### Table of transverse speed of sound and longitudinal speed of sound for crystals of space group R3m

Each of the 18 crystals of space group R3m in the table was calculated with PBEsol in the unnamed plane-wave code, and the rows give the resulting transverse speed of sound and longitudinal speed of sound.

| crystal | transverse speed of sound (km/s) | longitudinal speed of sound (km/s) |
|---|---|---|
| ZrTiPb2O6 | 2.04 | 4.690 |
| GaMo2C | 3.71 | 6.529 |
| TiZnNi3SiO8 | 3.54 | 7.365 |
| Zn3CdSe2S2 | 2.28 | 4.504 |
| AlInCdO4 | 2.50 | 5.869 |
| Zn2Cd3Te5 | 1.70 | 3.378 |
| GaCdBiTe | 1.65 | 3.144 |
| TaVWC2 | 3.47 | 6.275 |
| Cu3AgGe4P4S4 | 2.72 | 5.299 |
| ZnSe | 2.30 | 4.379 |
| Zn5Te4Se | 2.09 | 3.877 |
| TaMoN | 2.55 | 5.660 |
| MoSiC2 | 4.30 | 8.150 |
| Al4GaN5 | 5.47 | 9.560 |
| TaWMoC2 | 3.24 | 6.083 |
| ZnTe | 2.04 | 3.778 |
| ZnS | 2.86 | 5.438 |
| HfNbC | 2.19 | 4.870 |

In most pairs of crystals, the one with the higher transverse speed of sound also has the higher longitudinal speed of sound. The transverse speed of sound of Cu3AgGe4P4S4 is higher than that of AlInCdO4, 2.72 km/s compared with 2.50 km/s, and still its longitudinal speed of sound is lower: 5.299 km/s for Cu3AgGe4P4S4, 5.869 km/s for AlInCdO4.

Likewise, the transverse speed of sound of ZnSe is higher than that of ZrTiPb2O6, with 2.30 km/s against 2.04 km/s, while the longitudinal speed of sound of ZnSe is lower, at 4.379 km/s against 4.690 km/s. The 4 crystals that contain tellurium have a mean longitudinal speed of sound of 3.544 km/s, the others one of 6.048 km/s. No crystal here exceeds Al4GaN5 in longitudinal speed of sound, which reaches 9.560 km/s, and none falls below GaCdBiTe, which comes to 3.144 km/s.